# Films that contain oxygen: band gap, ionisation energy and electron affinity

Using VASP with PBEsol+D3(BJ), the band gap, ionisation energy and electron affinity were calculated for 7 films that contain oxygen, and the results are collected in the table below. A separate method, r2SCAN, was used to relax the crystal structures before these calculations were made.

```
crystal         crystal structure    film  band gap (eV)  ionisation energy (eV)  electron affinity (eV)
La2SO2(10-11)               P-3m1  12.4 Å          2.796                    4.83                     2.0
SnSiO4(010)                  Cmmm  12.9 Å          1.628                    7.29                     5.7
LaSO(110)                    Cmce  13.4 Å          1.687                    3.58                     1.9
MgZnO2(010)                Pmc2_1  22.4 Å          1.617                    5.04                     3.4
CaSb2O6(11-20)              P-31m  10.6 Å          1.920                    7.17                     5.2
GeO2(001)                  rutile   4.3 Å          0.679                    6.87                     6.2
CaLaAlO4(100)                I4mm   9.3 Å          2.729                    4.41                     1.7
```

The band gap and the electron affinity tend to move in opposite directions, so a larger band gap usually comes with a smaller electron affinity. An exception is La2SO2(10-11): its band gap is larger than that of LaSO(110) (2.796 eV against 1.687 eV), yet its electron affinity is larger (2.0 eV against 1.9 eV). Taking only the 3 crystals that contain lanthanum, the mean band gap comes out as 2.404 eV, compared with 1.461 eV for the remaining ones.